### Computed mean nearest-neighbour distance and surface energy for films that contain carbon

Below are mean nearest-neighbour distance and surface energy for 18 films that contain carbon. All numbers come from our own PBEsol calculations in the unnamed code.

| crystal | crystal structure | film | mean nearest-neighbour distance (Å) | surface energy (J/m²) |
|---|---|---|---|---|
| YCN(010) | C2/m | 5.6 Å | 1.65 | 1.3 |
| SiC2(11-20) | P3m1 | 7.3 Å | 1.66 | 2.3 |
| SiC(100) | C2/m | 5.0 Å | 1.69 | 1.9 |
| NbSiC2(11-20) | R3m | 6.4 Å | 1.89 | 1.9 |
| Ga2CO(11-20) | R3m | 8.2 Å | 1.92 | 1.3 |
| Hf2V2CN3(010) | C2/m | 7.7 Å | 2.00 | 2.8 |
| TiVC2(110) | P4/mmm | 8.4 Å | 2.04 | 1.6 |
| Mo2C(10-10) | P-31m | 18.0 Å | 2.07 | 3.4 |
| Nb4CN(010) | P2_1/m | 6.2 Å | 2.08 | 3.2 |
| TiTaCN(11-20) | R3m | 4.6 Å | 2.09 | 3.4 |
| TiNbC2(110) | P4/mmm | 11.0 Å | 2.12 | 1.7 |
| Ta4NbC4(001) | I4/m | 8.9 Å | 2.13 | 2.1 |
| V2AlC(10-10) | P6_3/mmc | 7.5 Å | 2.14 | 3.4 |
| WMo4C5(010) | Amm2 | 21.7 Å | 2.15 | 3.8 |
| ZrC(110) | rock salt | 8.3 Å | 2.25 | 3.5 |
| GeSn2C(10-10) | P6_3mc | 13.5 Å | 2.31 | 0.5 |
| Mg2C(111) | antifluorite | 12.5 Å | 2.35 | 1.0 |
| Ge2Sn3C(11-20) | P3m1 | 6.1 Å | 2.37 | 0.4 |

WMo4C5(010) has the highest surface energy in the table, at 3.8 J/m², and Ge2Sn3C(11-20) the lowest, at 0.4 J/m². The surface energy does not follow the mean nearest-neighbour distance in any clear way here.